The table below listed the reflectance at 589 nm, elastic constant C13 and elastic constant C44 of 7 crystals that contain silicon, all calculated with r2SCAN in VASP.

\begin{tabular}{lrrr}
\hline
crystal & reflectance at 589 nm (\%) & C13 (GPa) & C44 (GPa) \\
\hline
MoSi2 (P6\_222) & 54.9 & 130.11 & 156 \\
WSi2 (P6\_222) & 55.0 & 150.36 & 155 \\
SiC (P3m1) & 20.3 & 36.97 & 135 \\
SiO2 (P3\_221) & 4.5 & 12.95 & 59 \\
MgSiP2 (I-42d) & 27.2 & 66.88 & 57 \\
MgSiAs2 (I-42d) & 31.3 & 54.60 & 48 \\
CdSiAs2 (I-42d) & 40.6 & 54.94 & 48 \\
\hline
\end{tabular}

Crystals with a higher elastic constant C13 mostly had a higher reflectance at 589 nm as well, though the tendency was not strict. Comparing MgSiP2 with MgSiAs2 gave a counterexample. The elastic constant C13 of MgSiP2, 66.88 GPa, was higher than that of MgSiAs2, 54.60 GPa, whereas its reflectance at 589 nm, 27.2 %, was lower than the 31.3 % found for MgSiAs2. Of all entries, WSi2 had the highest reflectance at 589 nm (55.0 %) and SiO2 the lowest reflectance at 589 nm (4.5 %).